Calculated maximum atomic spin moment and maximum gap near the Fermi level of point defects in crystals that contain nitrogen

Below are the maximum atomic spin moment and maximum gap near the Fermi level of 12 point defects in crystals that contain nitrogen. All values come from calculations with WC in SIESTA. The crystal structures had been relaxed with PBE before these calculations.

| crystal | crystal structure | defect | max. spin moment of an atom (μB) | max. gap near the Fermi level (eV) |
|---|---|---|---|---|
| TaNbAl2N4O2 | P1 | Al vacancy (site 1 of 2), cell of 29 atoms | 0.879 | 2.370 |
| Si5GeN8 | Pm | Si vacancy (site 4 of 5), cell of 27 atoms | 0.854 | 3.084 |
| Si2GeN4 | Pm | 12.5% C | 0.689 | 2.083 |
| Ge3N4 | P6_3/m | C-doped, cell of 28 atoms | 0.601 | 0.899 |
| InAlN2 | P3m1 | Al vacancy, cell of 35 atoms | 0.593 | 0.581 |
| Al2Ga3InN6 | P3m1 | N interstitial, cell of 37 atoms | 0.575 | 0.422 |
| AlB5N6 | P31m | B vacancy (site 2 of 2), cell of 35 atoms | 0.543 | 4.017 |
| ScAl3N4 | Cm | Hf-doped, cell of 32 atoms | 0.262 | 2.994 |
| Y2InN3 | Immm | Y vacancy, cell of 29 atoms | 0.260 | 1.420 |
| Si3N4 | P31c | N vacancy (site 2 of 4), cell of 27 atoms | 0.216 | 2.297 |
| SiGeN2O | Cm | F-doped, cell of 30 atoms | 0.162 | 2.363 |
| Si3Ge3N8 | C2 | Al-doped, cell of 28 atoms | 0.093 | 2.400 |

For these crystals, knowing the maximum atomic spin moment says little about the maximum gap near the Fermi level. With a maximum atomic spin moment of 0.262 μB for Hf-doped ScAl3N4 and 0.260 μB for the Y vacancy in Y2InN3, the two are almost alike in this respect, while their maximum gaps near the Fermi level of 2.994 eV and 1.420 eV differ clearly.